Table of minimum direct gaps for crystals that contain oxygen

We ran M05 calculations in VASP for 7 crystals that contain oxygen. The table shows the resulting minimum direct gaps. Structure relaxation was a separate step. It used another method, r2SCAN. The column with mean atomic mass is not a result of the calculations. It follows directly from the formula.

| crystal | structure | mean atomic mass (u) | minimum direct gap (eV) |
|---|---|---|---|
| HfGeO3 | R3m | 60 | 5.9 |
| CaIn2O4 | spinel | 48 | 4.6 |
| In2CdO4 | spinel | 58 | 3.7 |
| MgIn2O4 | spinel | 45 | 4.6 |
| SrO | rock salt | 52 | 6.2 |
| GeO2 | P3_121 | 35 | 6.6 |
| SrWO4 | I4_1/a | 56 | 7.2 |

SrWO4 has the largest minimum direct gap in the table, with 7.2 eV. In2CdO4 has the smallest minimum direct gap, with 3.7 eV. We find no clear link between mean atomic mass and minimum direct gap in this data. Split the table into two groups. The 3 crystals that contain indium have a mean minimum direct gap of 4.3 eV. The rest have a mean of 6.5 eV.